### Calculated volume per atom, density and formation energy of crystals that contain arsenic

Calculations with PBE, carried out in the unnamed plane-wave code, provided the volume per atom, density and formation energy of the 8 crystals that contain arsenic given in the table.

```
crystal        structure  volume per atom (Å³)  density (g/cm³)  formation energy (eV/atom)
Ga3AsP2             P4mm                 18.57            5.156                     −0.0393
Al2Ga2Sb3As           Pm                 28.32            4.645                     −0.2074
AlInSbAs              Pm                 29.61            4.745                     −0.2179
Mn2Rh2SbAs3           Pm                 15.90            8.645                     −0.3015
YGaIn2As4           Pmm2                 23.22            6.149                     −0.3102
CoNiAsP            P-3m1                 13.21            7.022                     −0.3462
CaMnBiAs          I4/mmm                 24.47            6.427                     −0.5139
Sr2Ca2LiGaAs4         Cm                 26.41            3.972                     −0.9841
```

- The densities and volumes per atom in the table are broadly anticorrelated: crystals with a higher density mostly show a smaller volume per atom.
- This trend is not followed by AlInSbAs and Sr2Ca2LiGaAs4. For AlInSbAs, the density is 4.745 g/cm³ and the volume per atom is 29.61 Å³, while for Sr2Ca2LiGaAs4 they are 3.972 g/cm³ and 26.41 Å³. Thus the density of AlInSbAs is higher, but its volume per atom is larger.
- The higher density of AlInSbAs compared with Sr2Ca2LiGaAs4, despite its larger volume per atom, is explained by the higher mean atomic mass of AlInSbAs, 84.62 u against 63.17 u.
- The highest density in the table is found for Mn2Rh2SbAs3, at 8.645 g/cm³, and the lowest for Sr2Ca2LiGaAs4, at 3.972 g/cm³.